# Computed Young's modulus, volume per atom and Debye temperature of crystals of space group C2 that contain phosphorus

For 8 crystals of space group C2 that contain phosphorus, Young's modulus, volume per atom and Debye temperature were calculated with SevenNet-l3i5 in SevenNet and are given in the table.

```
crystal     Young's modulus (GPa)  volume per atom (Å³)  elastic Debye temperature (K)
Sb2AsPO10                  108.14                  13.5                          428.2
Mg3Si2GeP6                  61.75                  21.7                          365.5
Ga3In2P5                    94.08                  22.9                          344.1
Cu3Si2GeP6                  74.95                  18.4                          341.8
Zn2Ge2AsP3                  74.70                  21.2                          307.4
Zn2Ge2As3P                  64.87                  22.7                          263.8
Au2AsPO8                    34.84                  15.9                          208.4
CdAu3P6                     34.97                  20.2                          161.3
```

- Where the Debye temperature was higher, the Young's modulus was mostly higher too.
- Against this tendency, Mg3Si2GeP6 had a higher Debye temperature than Cu3Si2GeP6 (365.5 K and 341.8 K) but a lower Young's modulus (61.75 GPa and 74.95 GPa).
- At the top of the range in Debye temperature stood Sb2AsPO10 with 428.2 K, and at the bottom CdAu3P6 with 161.3 K.

It remains open from these calculations whether all the crystals can be made. Several are only hypothetical.